PET-OMat-S calculations performed in UPET provide the maximum zone-centre phonon frequency without LO shift, formation energy and minimum optical phonon frequency of the 13 crystals that contain zinc collected here.

| crystal | max. phonon at Γ, no LO shift (cm⁻¹) | formation energy (eV/atom) | min. optical phonon at Γ (cm⁻¹) |
|---|---|---|---|
| Mn2ZnAl (P4/mmm) | 311.53 | -0.136 | 162.0 |
| Ti4ZnSiC2 (P-6m2) | 632.51 | -0.708 | 90.2 |
| Zn2AuGe (F-43m) | 108.12 | 0.080 | 66.0 |
| MgZn2Se2S (I-4m2) | 330.11 | -0.905 | 64.8 |
| BaZn2Ga2 (P4/nmm) | 161.20 | -0.340 | 48.4 |
| ThZn4C4 (I4/m) | 531.46 | 0.701 | 46.9 |
| Zn4CdS5 (R3m) | 331.82 | -0.766 | 39.9 |
| Zn2AlAgTe4 (I-42m) | 300.16 | -0.420 | 38.5 |
| ZnCd3S4 (P3m1) | 308.10 | -0.667 | 36.4 |
| ZnHg2SeS2 (P3m1) | 271.47 | -0.326 | 24.7 |
| MgZn3CdTe5 (R3m) | 268.35 | -0.537 | 23.9 |
| Mg3Zn2CdTe6 (P3m1) | 271.31 | -0.660 | 20.7 |
| Zn3WS6 (Fm-3m) | 444.09 | 0.276 | -203.2 |

Neither a rising nor a falling trend of the formation energy with the maximum zone-centre phonon frequency without LO shift can be identified in these data. The mean formation energy is -0.701 eV/atom for the 3 crystals that contain magnesium and -0.231 eV/atom for all other crystals in the table.

Imaginary phonon frequencies are listed in the table as negative values. Any such value shows that the structure, in this form, is not stable.